# Computed volume per atom, formation energy and band gap of selected crystals of space group I-4

Calculations with vdW-DF-cx in SIESTA 5.4.2 provide the volume per atom, formation energy and band gap of the 8 crystals of space group I-4 compiled below.

| crystal | volume per atom (Å³) | formation energy (eV/atom) | band gap (eV) |
|---|---|---|---|
| MgAl2GeN4 | 11.327 | -1.21 | 2.877 |
| MgGa2GeN4 | 11.870 | -0.77 | 1.840 |
| MgIn2GeN4 | 13.976 | -0.47 | 0.812 |
| Cu2ZnSnS4 | 19.923 | -0.60 | 0.159 |
| Li2ZnSnS4 | 21.536 | -1.08 | 2.057 |
| ZnAu2SnS4 | 22.642 | -0.31 | 0.000 |
| ZnAg2SnS4 | 22.793 | -0.50 | 0.429 |
| MgCdGe2P4 | 22.864 | -0.17 | 1.155 |

The data show a tendency for the volume per atom to be larger in crystals whose formation energy is higher. Comparing MgIn2GeN4 with Li2ZnSnS4 gives a counterexample. The formation energy of MgIn2GeN4 (-0.47 eV/atom) exceeds that of Li2ZnSnS4 (-1.08 eV/atom), while the volume per atom of MgIn2GeN4 (13.976 Å³) is smaller than that of Li2ZnSnS4 (21.536 Å³). For the 3 crystals that contain nitrogen, the volume per atom averages 12.391 Å³. The other crystals average 21.952 Å³.